Results for crystals that contain nickel: density and volume per atom

The table below covers 7 crystals that contain nickel. Its columns give the density and volume per atom. None of these values was measured. They come from PBE calculations in VASP 6.6.1. No calculation is behind the mean atomic mass. You can read it off the formula.

| crystal | structure | mean atomic mass (u) | density (g/cm³) | volume per atom (Å³) |
|---|---|---|---|---|
| NiPdGe6 | Fm-3m | 75.11 | 7.25 | 17.20 |
| Ni2Cu | antifluorite | 60.31 | 7.49 | 13.37 |
| CaNi2 | cubic Laves | 52.49 | 5.59 | 15.58 |
| Ni3O | Pm-3n | 48.02 | 7.42 | 10.74 |
| Ni8Si7 | P1 | 44.41 | 6.16 | 11.97 |
| Ni4Si7 | P-43m | 39.22 | 4.62 | 14.09 |
| NiO | Cmcm | 37.35 | 6.58 | 9.42 |

Crystals with a higher mean atomic mass tend to have a larger volume per atom as well. The tendency does not always hold. For Ni3O the mean atomic mass is 48.02 u, for Ni4Si7 it is 39.22 u. The volume per atom of Ni3O is 10.74 Å³, which is smaller than the 14.09 Å³ of Ni4Si7. The largest volume per atom belongs to NiPdGe6 (17.20 Å³). The smallest volume per atom belongs to NiO (9.42 Å³).